### Table of density of states near the Fermi level and work function: films with (110) faces that contain copper

This table holds calculated density of states near the Fermi level and work function for 6 films with (110) faces that contain copper. The method is rSCAN, and the program is GPAW. Before these calculations, each structure was relaxed with PBE.

```
crystal,crystal structure,film,DOS within 0.2 eV of the Fermi level (states/eV per atom),work function (eV)
YSc2Cu3(110),–,"7 Å, Sc at the surface",0.9,3.6
YCu(110),–,"7 Å, Y at the surface",0.8,3.4
Li2CuGe(110),F-43m,8.5 Å,0.4,4.1
Zn2CuAg(110),–,"8 Å, Ag at the surface",0.4,4.6
ZnCu(110),–,"8 Å, Cu at the surface",0.3,4.8
ZnCu4(110),I4/m,4.1 Å,0.3,4.3
```

The 3 crystals that contain zinc have a mean density of states near the Fermi level of 0.3 states/eV per atom. The others average 0.7 states/eV per atom. Crystals with a larger work function mostly have a lower density of states near the Fermi level. Compare YSc2Cu3(110) with YCu(110). With 3.6 eV, YSc2Cu3(110) has the larger work function (against 3.4 eV), yet its density of states near the Fermi level of 0.9 states/eV per atom is higher than the 0.8 states/eV per atom of YCu(110).